### Maximum atomic spin moment and maximum gap near the Fermi level in point defects in crystals that contain tin

The maximum atomic spin moment and maximum gap near the Fermi level of 10 point defects in crystals that contain tin were calculated with r2SCAN in GPAW and are tabulated below.

| crystal | crystal structure | defect | max. spin moment of an atom (μB) | max. gap near the Fermi level (eV) |
|---|---|---|---|---|
| Si3SnC4 | P-43m | Ga-doped, cell of 64 atoms | 0.0 | 2.025 |
| Ge3Sn3N8 | R-3m | Al-doped, cell of 28 atoms | 0.1 | 1.103 |
| MgSnP2 | I-42d | Sn vacancy, cell of 31 atoms | 0.2 | 0.947 |
| HfSn3S8 | R-3m | Sb-doped, cell of 48 atoms | 0.2 | 0.297 |
| Si5SnN8 | Pm | Se-doped, cell of 28 atoms | 0.2 | 0.735 |
| Si5SnC6 | C2 | C interstitial, cell of 37 atoms | 0.3 | 0.930 |
| Mg4SiSnO8 | F-43m | 12.5% P | 0.3 | 0.416 |
| BaSnO3 | cubic perovskite | 25% Au | 0.5 | 0.725 |
| Hf2GeSnO6 | – | Nb-doped, sheet, cell of 30 atoms | 0.6 | 2.294 |
| SrSnO3 | R-3 | V-doped, cell of 30 atoms | 1.0 | 1.643 |

- The table shows no clear relation between maximum atomic spin moment and maximum gap near the Fermi level.
- V-doped SrSnO3 has the largest maximum atomic spin moment in the table, at 1.0 μB, and Ga-doped Si3SnC4 the smallest, at 0.0 μB.
- For the 4 crystals that contain oxygen, the mean maximum atomic spin moment is 0.6 μB, against 0.2 μB for the others.